### Calculated maximum shift of a host atom and outward shift of the neighbours for point defects in crystals that contain phosphorus

Below are maximum shift of a host atom and outward shift of the neighbours for 10 point defects in crystals that contain phosphorus. Every value is a calculated result. The calculations used PBE and were run in VASP 6.6.1.

| crystal | crystal structure | defect | max. shift of a host atom (Å) | mean outward shift of neighbours (Å) |
|---|---|---|---|---|
| GaAlP2 | P3m1 | Ga vacancy (site 2 of 2), cell of 31 atoms | 0.048 | -0.03 |
| Ga4AsP3 | R-3m | P-on-Ga antisite (next to 1 Ga and 3 P), cell of 32 atoms | 0.076 | 0.00 |
| Ga3In2As2P3 | Cm | In-on-Ga antisite (next to 1 As and 3 P), cell of 30 atoms | 0.141 | 0.14 |
| In6SbAs4P | Pm | In-on-As antisite (site 4 of 4), cell of 24 atoms | 0.150 | 0.13 |
| AlGaInP3 | P3m1 | P-on-Ga antisite, cell of 24 atoms | 0.173 | -0.02 |
| Al4GaAsP4 | Cm | Al vacancy (site 4 of 4), cell of 29 atoms | 0.193 | -0.08 |
| Al3As2P | P3m1 | Al vacancy (site 6 of 6), cell of 35 atoms | 0.225 | -0.16 |
| AlGaPN | Pmm2 | P-on-N antisite, −0.5% biaxial strain in the (001) plane, cell of 32 atoms | 0.377 | 0.32 |
| GaInSbP | P3m1 | Ga vacancy (site 3 of 3), cell of 35 atoms | 0.405 | 0.09 |
| In2AsP | Pmm2 | As vacancy (site 3 of 3), cell of 23 atoms | 0.760 | -0.15 |

Knowing the outward shift of the neighbours of a crystal in this table says little about its maximum shift of a host atom.